### Table of degree of spin polarisation near the Fermi level and net spin moment per atom for crystals that contain silicon

For 9 crystals that contain silicon, the degree of spin polarisation near the Fermi level and net spin moment per atom were calculated with rSCAN using VASP, and the results are collected below. Lattice parameters and atomic positions were fixed at the values from a PBEsol relaxation. The mean atomic mass is taken from the formulas. It is not an output of the calculations.

| crystal | structure | degree of spin polarisation (%) | net moment per atom (μB) | mean atomic mass (u) |
|---|---|---|---|---|
| FeCuSi2 | Pmn2_1 | 95 | 0.25 | 44 |
| Nb3Co3SiGe2 | P-62m | 12 | 0.26 | 70 |
| TiSiSnC | Pmm2 | 34 | 0.37 | 52 |
| CrFeSi2 | P2_1 | 43 | 0.45 | 41 |
| NbFeCoSi | F-43m | 96 | 0.50 | 59 |
| CoNiSi | half-Heusler | 65 | 0.64 | 49 |
| VPtSi | P6_3/mmc | 41 | 0.78 | 91 |
| MnNi2Si | Heusler | 25 | 1.05 | 50 |
| Mn6SiSnC2 | P4/mmm | 28 | 1.39 | 50 |

No clear trend connects net spin moment per atom with degree of spin polarisation near the Fermi level in this set. Averaged over the 3 crystals that contain iron, the net spin moment per atom is 0.40 μB, against 0.75 μB for the rest. The largest net spin moment per atom in the table belongs to Mn6SiSnC2 (1.39 μB), the smallest net spin moment per atom to FeCuSi2 (0.25 μB).